**Results for crystals of space group Pnma that contain phosphorus: lattice parameter c and volume per atom**

Calculations with LDA in CP2K gave the lattice parameter c and volume per atom listed here for 10 crystals of space group Pnma that contain phosphorus.

| crystal | c (Å) | volume per atom (Å³) |
|---|---|---|
| AlPO4 | 4.553 | 9.62 |
| CuPSe | 5.312 | 18.71 |
| FeP | 5.669 | 10.75 |
| CrP | 5.837 | 11.48 |
| MnP | 5.743 | 11.27 |
| CuPS | 5.158 | 16.62 |
| CoP | 5.444 | 10.87 |
| InPO4 | 4.771 | 12.13 |
| Co2P | 6.477 | 9.99 |
| GaPO4 | 4.621 | 10.32 |

Of all entries, the lattice parameter c was largest for Co2P (6.477 Å) and smallest for AlPO4 (4.553 Å). We saw no clear link between the volume per atom and the lattice parameter c of these crystals. The lattice parameter c increased steadily along AlPO4 4.553 Å, GaPO4 4.621 Å, InPO4 4.771 Å, where only one element changed down its group.